Calculated change in volume per atom and distance to the site's neighbours of point defects in crystals that contain niobium

The table lists the change in volume per atom and distance to the site's neighbours of 10 point defects in crystals that contain niobium, all calculated with r2SCAN in the unnamed code.

```
crystal     crystal structure                      defect  change in volume (%)  mean distance to neighbours (Å)
KNbO3                    Amm2                     16.7% S                14.361                            2.432
TiNbAl6                  Cmmm                    4.17% Sn                 1.245                            2.887
NbW2Mo2C5                P3m1  Ti-doped, cell of 40 atoms                 0.104                            2.222
HfNb3C2N2               P-6m2   O-doped, cell of 32 atoms                 0.177                            2.294
NbAlO4                   C2/m   S-doped, cell of 48 atoms                 2.501                            2.200
ZrTi2NbSi8                 Cm  Sb-doped, cell of 48 atoms                 1.730                            2.662
Na2Nb4O11                C2/m  Cu-doped, cell of 34 atoms                 0.067                            2.347
NbBiO4                   Pnna  Sb-doped, cell of 48 atoms                -0.183                            2.108
Nb3Ge                   Pm-3n   W-doped, cell of 32 atoms                -0.558                            2.961
Nb2Cr2CN                 P4mm   O-doped, cell of 24 atoms                 0.206                            2.217
```

Sorting the crystals by change in volume per atom did not bring the distances to the site's neighbours into any clear order. Averaged over the 3 crystals that contain carbon, the distance to the site's neighbours was 2.244 Å. For the rest it was 2.514 Å. The calculated distance to the site's neighbours was largest for W-doped Nb3Ge (2.961 Å) and smallest for Sb-doped NbBiO4 (2.108 Å).